Here is what I got for 12 crystals of space group Pmm2 that contain selenium. The table lists their minimum optical phonon frequency, band gap and volume per atom, all calculated with PBE in VASP 6.6.1.

```
crystal	min. optical phonon at Γ (cm⁻¹)	band gap (eV)	volume per atom (Å³)
SnPbSe2	-44.5	0.000	29.3
HgPbTeSe	13.9	0.000	39.0
CdHgTeSe	23.2	0.000	33.4
CdHgSeS	27.4	0.000	28.4
MgZn2HgSe4	28.2	0.645	26.1
CdPbTeSe	30.3	0.492	38.5
ZnHgTeSe	34.3	0.000	30.0
Zn2Cd2TeSe3	37.8	0.380	28.0
Zn3CdTeSe3	42.3	0.701	26.5
Be2Cd2TeSe3	42.5	0.828	24.4
Cd4SeS3	42.7	0.810	27.0
MgCdSeS	65.4	1.571	26.3
```

The volume per atom and the band gap run against each other fairly well: a larger volume per atom mostly means a smaller band gap, with some exceptions. I'd point to CdPbTeSe and CdHgSeS as one exception. The volume per atom is 38.5 Å³ for CdPbTeSe and 28.4 Å³ for CdHgSeS, while the band gap is 0.492 eV for CdPbTeSe and 0.000 eV for CdHgSeS, so the band gap of CdPbTeSe is larger despite its larger volume per atom. Of all the entries, HgPbTeSe comes out with the largest volume per atom (39.0 Å³), while the smallest volume per atom belongs to Be2Cd2TeSe3 (24.4 Å³).

With PBE, calculated band gaps usually come out below the measured values. The negative values in the phonon table are imaginary frequencies, written with a minus sign by convention. They tell me the structure is unstable in this form.